## Table of boron vacancies in crystals that contain phosphorus with their outward shift of the neighbours and maximum shift of a host atom

The following table collects calculated outward shift of the neighbours and maximum shift of a host atom for 11 boron vacancies in crystals that contain phosphorus. We obtain them with PBEsol in VASP 6.6.1.

```
crystal   crystal structure                                              defect  mean outward shift of neighbours (Å)  max. shift of a host atom (Å)
GaInBP3                P3m1                         B vacancy, cell of 23 atoms                                 -0.59                          0.587
GaBP2                  P3m1                         B vacancy, cell of 35 atoms                                 -0.32                          1.771
Ga3BSbP3               P3m1                         B vacancy, cell of 31 atoms                                 -0.20                          1.629
BP                 wurtzite                         B vacancy, cell of 47 atoms                                 -0.05                          0.069
AlBP2                 P-4m2                         B vacancy, cell of 31 atoms                                  0.01                          0.144
B3AsP2                 P3m1  B vacancy (next to 1 As and 3 P), cell of 23 atoms                                  0.03                          0.079
B3SbAsP                P3m1  B vacancy (next to 1 As and 3 P), cell of 23 atoms                                  0.04                          0.095
BPO4                    I-4                         B vacancy, cell of 29 atoms                                  0.06                          0.223
B5P4N                    Cm           B vacancy (site 3 of 5), cell of 29 atoms                                  0.17                          0.405
B6PN5                    R3           B vacancy (site 4 of 4), cell of 47 atoms                                  0.29                          0.305
AlB2PN2                Imm2           B vacancy (next to 4 N), cell of 29 atoms                                  0.39                          0.443
```

The outward shift of the neighbours ranges from -0.59 Å for the B vacancy in GaInBP3 to 0.39 Å for the B vacancy in AlB2PN2. The maximum shift of a host atom does not follow the outward shift of the neighbours in any clear way here. Crystals that contain gallium, 3 in this table, reach a mean outward shift of the neighbours of -0.37 Å, while the others average 0.12 Å.